Below are 6 crystals that contain lithium with their maximum atomic spin moments, as calculated using GPAW 26.7.0 with revPBE. Relaxation of the crystal structures had been carried out with PBE beforehand. Mean atomic masses were derived from the formulas, not obtained from the calculations.

| crystal | structure | max. spin moment of an atom (μB) | mean atomic mass (u) |
|---|---|---|---|
| LiMnO2 | Pmmn | 3.417 | 23.5 |
| Li4MnCuO4 | P2/m | 3.080 | 21.0 |
| LiCoF4 | P2_1/c | 3.042 | 23.6 |
| Li4FeCuO4 | P2/m | 2.076 | 21.1 |
| Li4Fe3MoP4 | Amm2 | 1.384 | 34.6 |
| Li4CoCuO4 | P2/m | 0.997 | 21.4 |

Mean atomic mass and maximum atomic spin moment do not appear to be related in any clear way here. Maximum atomic spin moment ranges from 0.997 μB for Li4CoCuO4 up to 3.417 μB for LiMnO2. For Li4FeCuO4 and Li4CoCuO4, mean atomic mass is almost identical at 21.1 u and 21.4 u, whereas maximum atomic spin moment differs clearly, at 2.076 μB and 0.997 μB. Not all of these crystals are known to be makeable. Calculations of this kind do not settle the question, and some exist only on paper.